## Table of Young's modulus, elastic constant C44 and mean nearest-neighbour distance for crystals that contain antimony

For 14 crystals that contain antimony, the Young's modulus, elastic constant C44 and mean nearest-neighbour distance were calculated with PET-OMAD-S in UPET 0.3.1. The results follow.

| crystal | Young's modulus (GPa) | C44 (GPa) | mean nearest-neighbour distance (Å) |
|---|---|---|---|
| AlIn5Sb4As2 (P3m1) | 54.62 | 19.2 | 2.6943 |
| Ga3BiSbP (P3m1) | 62.84 | 21.8 | 2.5189 |
| Ga4InSb3As2 (R3m) | 65.73 | 23.4 | 2.5691 |
| AgSbTeSe (R3m) | 55.48 | 26.4 | 2.8514 |
| Al2Ga4Sb3P3 (P3m1) | 76.78 | 26.6 | 2.4531 |
| VFeSb (half-Heusler) | 120.24 | 27.5 | 2.4777 |
| Al2Ga5Sb3As4 (R3m) | 80.78 | 29.5 | 2.5043 |
| Al3Ga3Sb2As4 (P3m1) | 83.89 | 30.1 | 2.4878 |
| Al2InSb3 (I-4m2) | 63.67 | 31.9 | 2.6941 |
| Al8SbAsP6 (R3m) | 94.32 | 32.2 | 2.3869 |
| Al3InSb2As2 (P-4m2) | 73.29 | 37.3 | 2.5738 |
| LuScBiSb (R3m) | 59.20 | 45.1 | 2.9521 |
| B3Sb2As (P3m1) | 193.45 | 70.8 | 2.1686 |
| Rb2NbSbO6 (Fm-3m) | 273.44 | 99.2 | 2.1740 |

The largest mean nearest-neighbour distance in the table belongs to LuScBiSb (2.9521 Å), the smallest to B3Sb2As (2.1686 Å). Where the Young's modulus is higher, the mean nearest-neighbour distance is mostly smaller. The trend does not hold for Al3Ga3Sb2As4 against Al2Ga4Sb3P3. Although Al3Ga3Sb2As4 has a higher Young's modulus, 83.89 GPa compared with 76.78 GPa, its mean nearest-neighbour distance of 2.4878 Å is larger than the 2.4531 Å of Al2Ga4Sb3P3.